# Results for crystals of space group Immm: lattice parameter c, volume per atom, lattice parameter b and density

Calculations with MS-PBEl in VASP 6.6.1 yield the lattice parameter c, volume per atom, lattice parameter b and density of 9 crystals of space group Immm, which the table collects.

| crystal | c (Å) | volume per atom (Å³) | b (Å) | density (g/cm³) |
|---|---|---|---|---|
| Nb2PtSi2 | 7.74 | 15.21 | 5.208 | 9.544 |
| Hf2AlSi2 | 7.74 | 16.63 | 5.560 | 8.792 |
| Hf3SnO8 | 6.86 | 12.54 | 6.823 | 8.631 |
| Nb2CoSi2 | 7.76 | 14.01 | 5.032 | 7.134 |
| Nb2NiSi2 | 7.72 | 14.12 | 5.049 | 7.070 |
| Nb2CuSi2 | 7.61 | 14.50 | 5.168 | 7.000 |
| Ge3SnO8 | 6.51 | 10.30 | 6.400 | 6.240 |
| Sc2TaNbO8 | 6.93 | 12.15 | 6.711 | 5.599 |
| Zr2AlSi2 | 7.93 | 17.25 | 5.600 | 5.114 |

As a tendency, the lattice parameter c is larger in those crystals whose volume per atom is larger. Compare Nb2CuSi2 and Nb2CoSi2: the first has the larger volume per atom, 14.50 Å³ against 14.01 Å³, but its lattice parameter c is smaller, 7.61 Å against 7.76 Å. Averaged over the 3 crystals that contain oxygen, the lattice parameter c is 6.77 Å. Over the remaining crystals it is 7.75 Å.